The density, lattice parameter a and formation energy given here for 7 crystals of space group P-42m that contain tin were obtained by calculation, with PBE as the method and GPAW as the code. No calculation is needed for the mean atomic mass, since it follows from the formula alone.

| crystal | density (g/cm³) | a (Å) | mean atomic mass (u) | formation energy (eV/atom) |
|---|---|---|---|---|
| Si5SnC2 | 3.64 | 4.447 | 35.4 | 0.40 |
| MgZn2SnO4 | 5.02 | 4.851 | 42.2 | -1.52 |
| Si6SnC | 3.26 | 5.382 | 37.4 | 0.31 |
| Si5Sn2C | 3.92 | 5.408 | 48.7 | 0.39 |
| Si14GeSn | 2.82 | 5.562 | 36.5 | 0.04 |
| Si6GeSn | 3.31 | 5.649 | 45.0 | 0.08 |
| Si6SnPb | 4.21 | 5.771 | 61.8 | 0.21 |

Among all entries, Si6SnPb shows the largest lattice parameter a and Si5SnC2 the smallest lattice parameter a, with values of 5.771 Å and 4.447 Å respectively. The two properties tend to move together: where the mean atomic mass is higher, the lattice parameter a is usually larger too. Not every pair fits the tendency. The mean atomic mass of MgZn2SnO4 (42.2 u) is higher than that of Si14GeSn (36.5 u), but the lattice parameter a of MgZn2SnO4, 4.851 Å, is smaller than the 5.562 Å found for Si14GeSn.

PBE usually gives volumes slightly larger than measured, and so densities slightly too low.